The values below are calculated, not measured. They give the effective electron mass and band gap of 14 crystals of space group R-3m that contain oxygen, from PBEsol runs in FLEUR MaX-R8.1. The crystal structures were relaxed beforehand with PBE. Unlike the other columns, the mean atomic mass follows directly from the formula.

```
crystal    mean atomic mass (u)  electron mass (mₑ)  band gap (eV)
LiLuO2                       53               0.765           4.10
LuTlO2                      103               0.614           1.05
SrCaO2                       40               0.538           3.30
RbLi6BiO6                    31               0.463           1.45
NaLi6BiO6                    26               0.456           1.36
CsLi6BiO6                    34               0.424           1.44
NaLuO2                       57               0.358           3.46
NaBiO2                       66               0.334           0.90
Mn2SO                        39               0.323           0.41
Li6AgBiO6                    32               0.317           0.56
LiInO2                       38               0.313           2.15
Mg3Zn2O5                     28               0.299           2.18
NaInO2                       42               0.261           1.82
MgZnO2                       30               0.256           2.34
```

The effective electron mass does not follow the band gap in any clear way here. Split the table in two. The 3 crystals that contain lutetium have a mean band gap of 2.87 eV. The remaining ones average 1.63 eV. A calculated result does not mean the crystal can be made. Some of the crystals here are known only on paper.